Table of maximum zone-centre phonon frequency without LO shift, volume per atom and minimum optical phonon frequency for crystals of space group Cmmm that contain oxygen

Here are 12 crystals of space group Cmmm that contain oxygen. The columns show maximum zone-centre phonon frequency without LO shift, volume per atom and minimum optical phonon frequency. These are calculated values. The method is PET-OMat-S, and the program is UPET.

| crystal | max. phonon at Γ, no LO shift (cm⁻¹) | volume per atom (Å³) | min. optical phonon at Γ (cm⁻¹) |
|---|---|---|---|
| W2SO9 | 895.53 | 13.7 | −719.15 |
| VGaO4 | 766.67 | 10.3 | −305.84 |
| HfTi2WO8 | 732.87 | 11.6 | −289.14 |
| MoSnO4 | 694.11 | 12.3 | −284.53 |
| NbSbO4 | 626.89 | 13.9 | −208.06 |
| CrSnO4 | 717.23 | 11.3 | −192.51 |
| BaPd3O4 | 534.92 | 17.1 | −138.75 |
| NbFeO4 | 768.71 | 11.6 | −101.70 |
| SiTeO4 | 722.89 | 11.2 | −100.08 |
| BaCd3O4 | 496.93 | 18.9 | −47.82 |
| TaNb3O8 | 702.27 | 12.2 | 33.15 |
| VGeO4 | 777.46 | 10.0 | 134.30 |

The top value of the volume per atom belongs to BaCd3O4: 18.9 Å³. The bottom value belongs to VGeO4: 10.0 Å³. There is an inverse trend here. Where the maximum zone-centre phonon frequency without LO shift is higher, the volume per atom is mostly smaller. An exception is W2SO9 compared with CrSnO4. Its maximum zone-centre phonon frequency without LO shift is higher: 895.53 cm⁻¹ versus 717.23 cm⁻¹. Its volume per atom is larger: 13.7 Å³ versus 11.3 Å³. Look at the negative entries in this table. A negative frequency here stands for an imaginary one. An imaginary frequency means the structure is not stable in this form.